### Bulk modulus, volume per atom and Poisson's ratio of crystals of space group Cm

We used VASP with PBEsol to calculate the bulk modulus, volume per atom and Poisson's ratio of 14 crystals of space group Cm, and the table summarizes what came out. Unlike the other columns, the mean atomic mass comes straight from the chemical formula and was not calculated.

| crystal | bulk modulus (GPa) | volume per atom (Å³) | Poisson's ratio | mean atomic mass (u) |
|---|---|---|---|---|
| In4N3Cl3 | 39.61 | 20.59 | 0.36 | 60.77 |
| Mg2ZnCdTe4 | 40.21 | 32.19 | 0.35 | 92.10 |
| Cd6Te5Se | 43.07 | 33.19 | 0.35 | 115.95 |
| Mg4TeS3 | 49.89 | 24.89 | 0.36 | 40.12 |
| Ba2AlGaSi2H2 | 53.32 | 20.09 | 0.19 | 53.69 |
| GaAgHg2Se3S | 56.29 | 25.67 | 0.37 | 105.97 |
| ZnGaAgSe3 | 61.28 | 23.71 | 0.34 | 79.98 |
| Al3Ga3SbAs3P2 | 71.98 | 22.83 | 0.26 | 58.22 |
| Al2GaSbP2 | 72.44 | 22.92 | 0.27 | 51.23 |
| Nb2As3P | 146.78 | 17.13 | 0.22 | 73.59 |
| Sc5AlN6 | 173.56 | 12.65 | 0.32 | 27.98 |
| B4P3N | 190.76 | 10.11 | 0.17 | 18.77 |
| TaAg2Pt2 | 207.98 | 15.85 | 0.33 | 157.37 |
| TaNbP2 | 211.29 | 15.50 | 0.26 | 83.95 |

The Poisson's ratio and the volume per atom broadly rise together: a higher Poisson's ratio usually comes with a larger volume per atom. Sc5AlN6 and Ba2AlGaSi2H2 run against this tendency. Although the Poisson's ratio of Sc5AlN6 is higher, 0.32 as against 0.19, its volume per atom (12.65 Å³) is smaller than that of Ba2AlGaSi2H2 (20.09 Å³). For the 5 crystals that contain phosphorus, the mean Poisson's ratio comes to 0.24, and for the rest it comes to 0.33.